We used UPET with PET-OMat-S to calculate the mean nearest-neighbour distances of 14 crystals that contain arsenic, and the table summarizes what came out. The mean atomic mass is not a result of the calculations but follows directly from the formula.

```
crystal        structure  mean nearest-neighbour distance (Å)  mean atomic mass (u)
InCd3As2P          P-6m2                                2.694                    90
TaNb3As2P2            Cm                                2.568                    84
In6SbAs5            P3m1                                2.692                    99
Al2Ga2Sb2AsP          Pm                                2.496                    68
B4Sb2AsN             R3m                                1.968                    47
Al3Ga4BAs4N4        P3m1                                1.972                    45
Cd2Pt10AsP        I4/mmm                                2.574                   163
Nb2AsP                Cm                                2.568                    73
CdGeAs2            I-42d                                2.536                    84
TaNbAsP             Imm2                                2.567                    95
MgSnAsP       I2_12_12_1                                2.581                    62
BAsPN               P3m1                                1.794                    33
VMnAs             P4/nmm                                2.490                    60
Ga4In2As3N3         P3m1                                2.309                    65
```

- Of all the crystals listed, InCd3As2P has the largest mean nearest-neighbour distance (2.694 Å) and BAsPN the smallest (1.794 Å).
- The mean atomic mass and the mean nearest-neighbour distance broadly rise together: a higher mean atomic mass usually comes with a larger mean nearest-neighbour distance.
- CdGeAs2 and MgSnAsP run against this tendency. Although the mean atomic mass of CdGeAs2 is higher, 84 u as against 62 u, its mean nearest-neighbour distance (2.536 Å) is smaller than that of MgSnAsP (2.581 Å).
- A further case is Cd2Pt10AsP compared with InCd3As2P: the mean atomic mass of Cd2Pt10AsP is higher (163 u against 90 u), and still its mean nearest-neighbour distance of 2.574 Å is smaller than the 2.694 Å found for InCd3As2P.

Calculations of this kind leave open whether every crystal here can be made, and some of them exist only on paper.